Calculated here with PBEsol in VASP 6.6.1: mean nearest-neighbour distance, density and density of states near the Fermi level of 9 crystals of three elements, one row per crystal.

| crystal | structure | mean nearest-neighbour distance (Å) | density (g/cm³) | DOS within 0.2 eV of the Fermi level (states/eV per atom) |
|---|---|---|---|---|
| Li4NbO4 | I4/m | 1.9237 | 3.2 | 0.0 |
| ScVSi2 | Pmc2_1 | 2.4724 | 4.2 | 0.3 |
| MnNi5Pt2 | Cmmm | 2.5455 | 12.9 | 1.4 |
| ZrTiGe2 | Pmmn | 2.6450 | 6.9 | 0.4 |
| Zr2NiPt | Amm2 | 2.6964 | 10.3 | 0.6 |
| Zr4HfN5 | C2/m | 2.2494 | 8.7 | 0.3 |
| AlCo6W | P-6m2 | 2.4630 | 10.6 | 1.2 |
| Fe3CoNi3 | Imm2 | 2.4570 | 8.9 | 1.0 |
| AlSb2P3 | P-6m2 | 2.5622 | 4.1 | 0.3 |

There is a general tendency for a higher density to come with a higher density of states near the Fermi level. An exception is Zr2NiPt against Fe3CoNi3. Its density is higher (10.3 g/cm³ against 8.9 g/cm³), yet its density of states near the Fermi level is lower (0.6 states/eV per atom against 1.0 states/eV per atom). The 3 crystals that contain nickel have a mean density of states near the Fermi level of 1.0 states/eV per atom, against 0.4 states/eV per atom for the rest.